## Band gap and mean nearest-neighbour distance in crystals that contain oxygen

Here we collect the band gap and mean nearest-neighbour distance of 12 crystals that contain oxygen. The values come from calculations with PBEsol, run in ABINIT 10.8.3. The formula alone gives the mean atomic mass. No calculation is needed for it.

```
crystal                    mean atomic mass (u)  band gap (eV)  mean nearest-neighbour distance (Å)
SiGePb2O8 (Cmm2)                             54          0.000                                1.892
TiSnO3 (cubic perovskite)                    43          1.018                                2.111
TiSnPb2O6 (Amm2)                             68          2.188                                2.045
K2PNO6 (Pm)                                  22          3.037                                1.627
Li2GeTeO6 (R3)                               31          3.072                                1.936
BaCaZr2O6 (Fm-3m)                            46          3.223                                2.242
LaGaO3 (cubic perovskite)                    51          3.352                                2.091
YScAlInO6 (R3)                               37          3.400                                1.991
Ba2NbInO6 (Fm-3m)                            58          3.616                                2.191
ScGaO3 (R-3)                                 33          4.225                                1.998
HfSi2O6 (C2)                                 37          5.133                                1.654
SiCO4 (P2_1)                                 17          6.498                                1.413
```

The mean nearest-neighbour distance ranges from 1.413 Å for SiCO4 to 2.242 Å for BaCaZr2O6. The mean atomic mass and the mean nearest-neighbour distance tend to rise together. A higher mean atomic mass usually goes with a larger mean nearest-neighbour distance. An exception is TiSnPb2O6. Its mean atomic mass of 68 u is higher than the 46 u of BaCaZr2O6. Its mean nearest-neighbour distance of 2.045 Å is smaller than the 2.242 Å of BaCaZr2O6. SiGePb2O8 and TiSnO3 also break the trend. SiGePb2O8 has the higher mean atomic mass, 54 u compared with 43 u. But its mean nearest-neighbour distance, 1.892 Å, is smaller than the 2.111 Å of TiSnO3.